## Crystals of space group Amm2 and their calculated band gaps

I ran PBEsol calculations in CP2K for 10 crystals of space group Amm2, and the table gives the resulting band gaps. Before these calculations, the structures were relaxed with a different method, r2SCAN. The mean atomic mass requires no calculation beyond the formula itself.

| crystal | mean atomic mass (u) | band gap (eV) |
|---|---|---|
| ZrHf2TiN2 | 87.3 | 0.0 |
| Ta2MoCN2 | 83.0 | 0.0 |
| Hf2TiNbN2 | 87.6 | 0.0 |
| Hf3TiO8 | 59.3 | 2.8 |
| HfTiPb2O6 | 73.7 | 2.7 |
| AlGa3BiAs3 | 83.7 | 0.0 |
| BaCaZr2O6 | 45.6 | 3.4 |
| NaLiTa2Se6 | 86.6 | 0.9 |
| Nb6PbSe16 | 88.2 | 0.0 |
| AlGa3SbAs3 | 72.8 | 0.2 |

The band gap and the mean atomic mass broadly move in opposite directions. Crystals with a larger band gap mostly have a lower mean atomic mass. An exception is NaLiTa2Se6: its band gap (0.9 eV) is larger than that of Ta2MoCN2 (0.0 eV), yet its mean atomic mass (86.6 u) is higher than that of Ta2MoCN2 (83.0 u). The 3 crystals that contain oxygen have a mean band gap of 3.0 eV, against 0.2 eV for the others.